Crystals of space group Cm: formation energy and mean nearest-neighbour distance

We calculated the formation energy and mean nearest-neighbour distance of 11 crystals of space group Cm with PBEsol. The calculations were run in VASP 6.6.1. The results are in the table. The column with the mean atomic mass needs no calculation. The formula is enough to find it. Not all of these crystals may be possible to make. Calculations like these cannot tell. Some exist only on paper.

\begin{tabular}{lrrr}
\hline
crystal & formation energy (eV/atom) & mean nearest-neighbour distance (Å) & mean atomic mass (u) \\
\hline
TaNbS5 & -0.6475 & 2.27 & 62 \\
Zr2HfTi3N6 & -1.9227 & 2.15 & 49 \\
Li3Fe3Se4 & -0.4260 & 2.41 & 50 \\
In6Sb5As & -0.0834 & 2.76 & 114 \\
ZrTaNbGa9 & -0.3810 & 2.67 & 83 \\
Zn3Cd3TeSe3S2 & -0.5696 & 2.46 & 80 \\
Co2NiPt5Si8 & -0.7219 & 2.32 & 86 \\
PdPtSiGe & -0.6005 & 2.46 & 101 \\
Y3Sc2InN6 & -1.5719 & 2.30 & 46 \\
Al2In4SbP5 & -0.2226 & 2.48 & 66 \\
GaIn3Bi2Sb2 & -0.0033 & 2.77 & 134 \\
\hline
\end{tabular}

The mean nearest-neighbour distance is largest for GaIn3Bi2Sb2, at 2.77 Å. It is smallest for Zr2HfTi3N6, at 2.15 Å. There is a trend in the table. Crystals with a higher formation energy tend to have a larger mean nearest-neighbour distance. Li3Fe3Se4 and PdPtSiGe go against this trend. The formation energy of Li3Fe3Se4 is higher (-0.4260 eV/atom against -0.6005 eV/atom). But its mean nearest-neighbour distance is smaller (2.41 Å against 2.46 Å).